What follows is a table of 8 crystals that contain caesium with their elastic constant C33 and birefringence, each value calculated with PBEsol in VASP.

```
crystal	structure	C33 (GPa)	birefringence, extraordinary less ordinary index
CsLaS2	R-3m	68.3	-0.190
CsRbH2	P4/mmm	46.6	-0.013
CsRbMg2I3Br3	P-6m2	33.3	-0.008
Cs2IBr	P4/mmm	26.6	-0.006
Cs3NbO8	I-42m	42.0	-0.001
Cs2Mg2I3Br3	P-6m2	34.8	0.000
Cs3TaO8	I-42m	41.5	0.010
CsYF4	R-3m	93.8	0.019
```

The elastic constant C33 ranges from 26.6 GPa for Cs2IBr up to 93.8 GPa for CsYF4. Between the birefringence and the elastic constant C33 I can see no clear relation in this table. The mean elastic constant C33 is 31.6 GPa for the 3 crystals that contain bromine and 58.4 GPa for all the others.